Ionisation energy, electron affinity, band gap and surface energy across films that contain palladium

The table lists 9 films that contain palladium with their ionisation energy, electron affinity, band gap and surface energy. I calculated all values with PBE in GPAW.

| crystal | crystal structure | film | ionisation energy (eV) | electron affinity (eV) | band gap (eV) | surface energy (J/m²) |
|---|---|---|---|---|---|---|
| Li2PdH4(101) | I4/mmm | 11.0 Å | 5.5 | 3.710 | 1.78 | 0.19 |
| K2PdCl6(111) | Fm-3m | 23.0 Å | 6.8 | 5.634 | 1.21 | 0.06 |
| K2PdC2(11-20) | P-3m1 | 5.2 Å | 1.7 | 0.748 | 0.96 | 0.26 |
| Pd2TeSe3(100) | P2_1 | 12.1 Å | 4.8 | 4.286 | 0.51 | 0.39 |
| Cs2PdI6(100) | I4/mmm | 13.8 Å | 5.9 | 5.387 | 0.51 | 0.09 |
| K2PdAs2(100) | Cmcm | 6.6 Å | 1.8 | 1.322 | 0.48 | 0.19 |
| BePdF6(11-20) | R-3 | 9.6 Å | 9.4 | 8.958 | 0.40 | 0.15 |
| ScTaPd2Sn2(11-20) | R3m | 4.5 Å | 4.1 | 3.919 | 0.23 | 1.38 |
| PdPtS2(100) | P2/m | 9.2 Å | 5.4 | 5.230 | 0.16 | 0.57 |

The ionisation energy and the electron affinity tend to rise together in this table. Li2PdH4(101) and Pd2TeSe3(100) do not fit the tendency. With 5.5 eV against 4.8 eV, Li2PdH4(101) has the higher ionisation energy, while its electron affinity of 3.710 eV is smaller than the 4.286 eV of Pd2TeSe3(100).